The table below lists the ionisation energy, electron affinity and band gap of 9 films that contain aluminium. All values were calculated with revPBE in SIESTA. All structures had been relaxed beforehand, using PBEsol.

| crystal | crystal structure | film | ionisation energy (eV) | electron affinity (eV) | band gap (eV) |
|---|---|---|---|---|---|
| GaAlN2(11-20) | P3m1 | 9.4 Å | 5.612 | 3.13 | 2.485 |
| AlAs(10-10) | wurtzite | 13.9 Å | 5.160 | 3.60 | 1.556 |
| AlGaInAs3(010) | Cm | 4.1 Å | 5.138 | 3.35 | 1.791 |
| Al2GaIn3As3P3(010) | Cm | 12.3 Å | 5.057 | 3.84 | 1.217 |
| Y3AlO6(010) | Cm | 5.2 Å | 4.369 | 1.33 | 3.044 |
| VAlC2(11-20) | P6_3mc | 6.6 Å | 4.248 | 3.71 | 0.536 |
| ScAlInN3(11-20) | P3m1 | 6.2 Å | 4.116 | 3.73 | 0.391 |
| ScAlN2(11-20) | P3m1 | 8.3 Å | 3.912 | 1.59 | 2.321 |
| YSc2AlN4(010) | Cm | 7.9 Å | 2.780 | 2.31 | 0.473 |

The band gap ranges from 0.391 eV for ScAlInN3(11-20) to 3.044 eV for Y3AlO6(010). In most cases, a crystal whose band gap is larger has an electron affinity that is smaller. Not every crystal fits this picture. For AlAs(10-10) the band gap is 1.556 eV, which is larger than the 0.473 eV of YSc2AlN4(010), but for YSc2AlN4(010) the electron affinity is 2.31 eV, and that of AlAs(10-10), 3.60 eV, is larger.